Films with (11-20) faces and their minimum direct gap and ionisation energy

We worked through 9 films with (11-20) faces in SIESTA, computing the minimum direct gap and ionisation energy of each with AM05, and the results went into the table below. Before any of this, the crystal structures had been relaxed with PBEsol.

```
crystal	crystal structure	film	minimum direct gap (eV)	ionisation energy (eV)
Ge3TeSeS(11-20)	P3m1	7.9 Å	0.96	4.802
AlGaB2N4(11-20)	P3m1	5.7 Å	2.17	5.043
InGaZnO4(11-20)	R3m	8.3 Å	1.63	5.965
CdSiCS(11-20)	P3m1	6.7 Å	1.25	4.593
ScInN2(11-20)	P3m1	3.5 Å	1.92	4.255
InAgGe2O6(11-20)	R-3	7.8 Å	1.08	6.275
ScZn2Te3H(11-20)	P-6m2	3.9 Å	0.81	5.440
ZnHgS2(11-20)	P3m1	5.9 Å	2.17	5.937
NbCuO3(11-20)	R-3c	5.1 Å	1.79	5.614
```

We looked for a link between minimum direct gap and ionisation energy and, for these crystals, did not find a clear one. For ionisation energy, the range ran from 4.255 eV for ScInN2(11-20) up to 6.275 eV for InAgGe2O6(11-20). We grouped together the 3 crystals that contain oxygen. Their ionisation energy averaged 5.951 eV, while the other crystals averaged 5.012 eV.